The table below lists the maximum shift of a host atom and outward shift of the neighbours of 16 magnesium vacancies in crystals that contain oxygen, calculated with LDA in VASP 6.6.1.

```
crystal,crystal structure,defect,max. shift of a host atom (Å),mean outward shift of neighbours (Å)
Sr2MgWO6,I4/m,"Mg vacancy, cell of 39 atoms",0.125,0.05
MgSiO3,Pnma,"Mg vacancy, cell of 39 atoms",0.123,0.07
Mg2PtO4,Imma,"Mg vacancy (4-fold site), cell of 27 atoms",0.135,0.09
Mg2AlGa3O8,Imm2,"Mg vacancy, cell of 27 atoms",0.120,0.09
Mg2TiGeO6,R3,"Mg vacancy (site 1 of 2), cell of 39 atoms",0.147,0.10
Mg2ZnO3,P2/m,"Mg vacancy (site 1 of 3), cell of 23 atoms",0.122,0.11
MgO,rock salt,"Mg vacancy, cell of 53 atoms",0.107,0.11
Mg3ZnO4,R-3m,"Mg vacancy (site 1 of 2), cell of 31 atoms",0.109,0.11
Mg7ZnO8,Cmmm,"Mg vacancy (site 1 of 3), cell of 31 atoms",0.130,0.12
Mg3Zn2O5,C2/m,"Mg vacancy (site 2 of 2), cell of 29 atoms",0.185,0.15
MgCuO2,I4_1/amd,"Mg vacancy, cell of 31 atoms",0.420,0.18
MgZn2O3,Cm,"Mg vacancy (site 1 of 2), cell of 23 atoms",0.187,0.18
MgZn3O4,P3m1,"Mg vacancy, cell of 31 atoms",0.212,0.18
MgZnO2,C2/m,"Mg vacancy (site 2 of 2), cell of 31 atoms",0.286,0.21
Na2MgC2O6,R-3,"Mg vacancy, cell of 43 atoms",0.237,0.22
MgSn2O4,Imma,"Mg vacancy, cell of 27 atoms",0.379,0.34
```

The Mg vacancy in MgSn2O4 shows the largest outward shift of the neighbours, 0.34 Å, whereas the Mg vacancy in Sr2MgWO6 shows the smallest, 0.05 Å. On the whole, the maximum shift of a host atom is larger where the outward shift of the neighbours is larger, though the tendency is not strict. The Mg vacancy in MgO and the Mg vacancy in Sr2MgWO6 run against this tendency. The Mg vacancy in MgO has the larger outward shift of the neighbours of the two (0.11 Å against 0.05 Å), yet its maximum shift of a host atom is smaller (0.107 Å against 0.125 Å).